The maximum atomic spin moments of crystals that contain oxygen as calculated

Calculations with r2SCAN in VASP supply the maximum atomic spin moments of 9 crystals that contain oxygen, and the table collects the results. Before these calculations, the crystal structures had been relaxed with a different method, namely PBE+U. Mean atomic mass is included for comparison, but it comes from the formula and not from the calculations. It should be kept in mind that such calculations say nothing about whether every one of these crystals can be made. Some of them are known only on paper.

| crystal | structure | mean atomic mass (u) | max. spin moment of an atom (μB) |
|---|---|---|---|
| Na6CoSi2O8 | P-1 | 22.4 | 2.6 |
| LiVGeO4 | Cmcm | 27.8 | 1.8 |
| NaFeAsO4 | R-3 | 31.1 | 3.7 |
| Ca4Co6MoO16 | Fmm2 | 32.1 | 2.8 |
| KNi4SbO7 | Cc | 39.0 | 1.6 |
| Sr3Fe2TeO9 | P-3m1 | 43.1 | 4.0 |
| MgMnCd3O6 | R-3c | 46.6 | 2.9 |
| CsRb3Co2O4 | P-1 | 57.1 | 2.4 |
| Nb2CoPb3O9 | Cm | 67.4 | 2.7 |

Of all the crystals in the table, Sr3Fe2TeO9 has the largest maximum atomic spin moment, at 4.0 μB, whereas KNi4SbO7 has the smallest maximum atomic spin moment, at 1.6 μB. Comparing the mean atomic mass with the maximum atomic spin moment across the table, we find no consistent pattern connecting them.